The table lists work function and density of states near the Fermi level for 8 films that contain tantalum. All values were calculated with LDA in VASP. Structure relaxation used a different method: PBE.

```json
[
  {"crystal": "Ta2AsP(010)", "crystal structure": "Imm2", "film": "5.1 Å", "work function (eV)": 4.8, "DOS within 0.2 eV of the Fermi level (states/eV per atom)": 0.811},
  {"crystal": "Ta2Co(101)", "crystal structure": "I4/mcm", "film": "9.7 Å", "work function (eV)": 4.5, "DOS within 0.2 eV of the Fermi level (states/eV per atom)": 1.113},
  {"crystal": "TaN(11-20)", "crystal structure": "–", "film": "10 Å, Ta at the surface", "work function (eV)": 4.7, "DOS within 0.2 eV of the Fermi level (states/eV per atom)": 0.448},
  {"crystal": "TaSiAs(100)", "crystal structure": "P4/nmm", "film": "5.3 Å", "work function (eV)": 4.9, "DOS within 0.2 eV of the Fermi level (states/eV per atom)": 0.883},
  {"crystal": "Ta5W2N7(11-20)", "crystal structure": "–", "film": "10 Å, W at the surface", "work function (eV)": 5.0, "DOS within 0.2 eV of the Fermi level (states/eV per atom)": 0.407},
  {"crystal": "Ta2W3N5(11-20)", "crystal structure": "–", "film": "7 Å, Ta at the surface", "work function (eV)": 4.7, "DOS within 0.2 eV of the Fermi level (states/eV per atom)": 0.493},
  {"crystal": "TaNb2N3(10-10)", "crystal structure": "–", "film": "8 Å, Ta at the surface", "work function (eV)": 4.2, "DOS within 0.2 eV of the Fermi level (states/eV per atom)": 0.490},
  {"crystal": "Ta2VC3(001)", "crystal structure": "Immm", "film": "18.6 Å", "work function (eV)": 4.4, "DOS within 0.2 eV of the Fermi level (states/eV per atom)": 0.541}
]
```

At the top of the work function range is Ta5W2N7(11-20), with 5.0 eV. At the bottom is TaNb2N3(10-10), with 4.2 eV. No clear trend links the work function to the density of states near the Fermi level here.